The volume per atom and band gap of crystals of space group F-43m that contain fluorine from calculation

We start with 13 crystals of space group F-43m that contain fluorine. Their volume per atom and band gap were calculated with PBE in CP2K, and the table shows the results.

| crystal | volume per atom (Å³) | band gap (eV) |
|---|---|---|
| KNaGeF6 | 15.967 | 5.54 |
| BaBIF4 | 20.162 | 4.69 |
| SrBIF4 | 18.525 | 4.28 |
| CsRbScInF6 | 20.877 | 4.08 |
| PbBIF4 | 18.105 | 2.50 |
| CsKGaAgF6 | 17.398 | 2.46 |
| Li4FeF7 | 12.583 | 1.98 |
| Li4CoF7 | 12.462 | 0.00 |
| Li4MnF7 | 12.536 | 0.00 |
| InBSeF4 | 14.653 | 0.00 |
| InBSF4 | 13.629 | 0.00 |
| InBTeF4 | 16.602 | 0.00 |
| Li4NiF7 | 12.126 | 0.00 |

The volume per atom is largest for CsRbScInF6 (20.877 Å³) and smallest for Li4NiF7 (12.126 Å³). Crystals with a larger band gap tend to have a larger volume per atom as well, although the trend is not strict. Li4FeF7 and InBTeF4 are an example that does not fit. Although the band gap of Li4FeF7 is larger (1.98 eV, versus 0.00 eV for InBTeF4), its volume per atom is smaller (12.583 Å³, versus 16.602 Å³). Another exception is found with KNaGeF6 and CsRbScInF6. KNaGeF6 has the larger band gap of the two (5.54 eV against 4.08 eV), yet its volume per atom is smaller than that of CsRbScInF6 (15.967 Å³ against 20.877 Å³). The mean volume per atom is 12.427 Å³ for the 4 crystals that contain lithium and 17.324 Å³ for all other crystals in the table.